Calculations with r2SCAN in GPAW 26.7.0 supplied the density of states near the Fermi level and defect formation energy shown for the 9 point defects in crystals that contain tin in this table.

| crystal | crystal structure | defect | DOS within 0.4 eV of the Fermi level (states/eV per atom) | defect formation energy (eV) |
|---|---|---|---|---|
| Si5Ge2SnC4 | Cm | Ge vacancy (next to 4 Si), cell of 23 atoms | 0.12 | 0.624 |
| CdSnTeSe | R3m | Te vacancy, cell of 27 atoms | 0.14 | 1.814 |
| Zr6AlSn | Pm-3 | Zr vacancy, cell of 31 atoms | 1.12 | 1.883 |
| Si4GeSn3 | P3m1 | Si vacancy (site 3 of 4), cell of 31 atoms | 0.13 | 1.958 |
| MgCu4Sn | F-43m | Sn vacancy, cell of 23 atoms | 0.31 | 2.012 |
| Si5Ge3SnC3 | Cm | Si vacancy (site 1 of 5), cell of 23 atoms | 0.15 | 2.237 |
| Co3Sn2S2 | R-3m | S vacancy, cell of 27 atoms | 0.40 | 2.370 |
| SiGe2Sn | Pm | Si interstitial, cell of 25 atoms | 0.12 | 3.236 |
| MgSnS2 | Pmmm | S vacancy (next to 6 Mg), cell of 23 atoms | 0.07 | 4.331 |

The density of states near the Fermi level and the defect formation energy show no clear relation in this table. Of the crystals in the table, the S vacancy in MgSnS2 has the highest defect formation energy, at 4.331 eV, and the Ge vacancy in Si5Ge2SnC4 has the lowest, at 0.624 eV. These are neutral defects, and each energy refers to exchanging atoms with the pure elements.